The table below lists the mean nearest-neighbour distance, lattice parameter c and band gap of 6 crystals of space group Cmmm that contain oxygen, calculated with rev-vdW-DF2 in VASP.

```
crystal  mean nearest-neighbour distance (Å)  c (Å)  band gap (eV)
W2O5                                  1.9141  3.808           0.00
PdWO4                                 1.9496  2.985           0.00
NbWO4                                 2.0036  2.797           0.00
VBO4                                  1.7330  2.548           0.17
NbBO4                                 1.6062  3.587           0.89
SiCO4                                 1.6354  2.435           2.10
```

A mean band gap of 0.00 eV is obtained for the 3 crystals that contain tungsten, compared with 1.05 eV for the others. Where a crystal has a larger band gap than another, its mean nearest-neighbour distance is in most cases smaller. Exceptions exist, such as SiCO4 compared with NbBO4. The band gap of SiCO4 (2.10 eV) is larger than that of NbBO4 (0.89 eV), but its mean nearest-neighbour distance (1.6354 Å) is larger than 1.6062 Å.